We start from a table of 16 crystals of space group P3m1. The columns give the volume per atom, elastic constant C13 and elastic constant C12, which were obtained from SevenNet-0+D3(BJ) calculations run in SevenNet.

| crystal | volume per atom (Å³) | C13 (GPa) | C12 (GPa) |
|---|---|---|---|
| MgZnCd2Se4 | 26.5 | 36.30 | 44.19 |
| AlGa3Sb2As2 | 25.5 | 36.81 | 42.83 |
| MgZnCd2S4 | 23.0 | 43.69 | 49.55 |
| GaTlSeS | 25.3 | 20.74 | 36.76 |
| Bi5AsTe3Se3 | 30.1 | 40.14 | 35.30 |
| Ga3InTe2Se2 | 28.3 | 11.19 | 24.94 |
| Mg4TeSe3 | 27.5 | 33.02 | 39.39 |
| MgZnCd2O4 | 14.2 | 88.57 | 86.47 |
| YAlO3 | 11.7 | 50.22 | 151.66 |
| GaInTeSe | 29.6 | 12.97 | 23.33 |
| Al3SbAs2 | 24.7 | 40.83 | 47.74 |
| Mg2Cd2TeSe3 | 28.9 | 34.15 | 40.25 |
| Sb2TeSe | 29.3 | 34.39 | 34.88 |
| Ga4Te2SeS | 26.2 | 12.69 | 25.57 |
| Ga7InSe7S | 25.0 | 10.74 | 28.61 |
| LaLuO3 | 14.4 | 86.59 | 160.32 |

As a rule, elastic constant C13 and elastic constant C12 move together in this table. A higher elastic constant C13 tends to come with a higher elastic constant C12, though not in every case. An exception appears with Bi5AsTe3Se3 and Mg2Cd2TeSe3. Although Bi5AsTe3Se3 has the higher elastic constant C13 (40.14 GPa against 34.15 GPa), its elastic constant C12 of 35.30 GPa is lower than the 40.25 GPa of Mg2Cd2TeSe3. The same kind of exception turns up again for GaInTeSe and Ga7InSe7S. Here GaInTeSe has the higher elastic constant C13, 12.97 GPa against 10.74 GPa for Ga7InSe7S, yet its elastic constant C12 of 23.33 GPa is lower than the 28.61 GPa found for Ga7InSe7S.

Calculations like these do not show whether all of these crystals can be made, and some of them exist only on paper.